The table below gives the maximum gap near the Fermi level and maximum atomic spin moment of 9 point defects in crystals that contain oxygen, as calculated with B3LYP in the unnamed plane-wave code. The calculations were done on structures that had previously been relaxed with PBE.

```
crystal,crystal structure,defect,max. gap near the Fermi level (eV),max. spin moment of an atom (μB)
Mg2SiGeO6,R3,"Ga-doped, cell of 40 atoms",5.427,0.10
ZrHfGe2O8,I-4,"Bi-doped, cell of 24 atoms",2.509,0.17
Ga3InO6,R3,"Ga vacancy (site 1 of 3), cell of 39 atoms",1.601,0.54
MgGeO3,C2/m,"Mg vacancy, cell of 29 atoms",2.817,0.62
NbVZnCdO7,P1,"Bi-doped, cell of 44 atoms",2.569,0.63
HfTiO4,Cm,"Hf vacancy (site 2 of 2), cell of 35 atoms",2.089,0.71
La4Ti5Te3O24,P1,"Ti vacancy (site 1 of 5), cell of 35 atoms",1.484,0.74
MgCoO2,Pmn2_1,"Co-on-Mg antisite, cell of 32 atoms",3.070,2.49
La2AlFeO6,R-3,"Fe-on-La antisite, cell of 40 atoms",3.084,4.01
```

No clear relation between the maximum atomic spin moment and the maximum gap near the Fermi level can be seen in this table. The maximum atomic spin moment ranges from 0.10 μB for Ga-doped Mg2SiGeO6 to 4.01 μB for the Fe-on-La antisite in La2AlFeO6.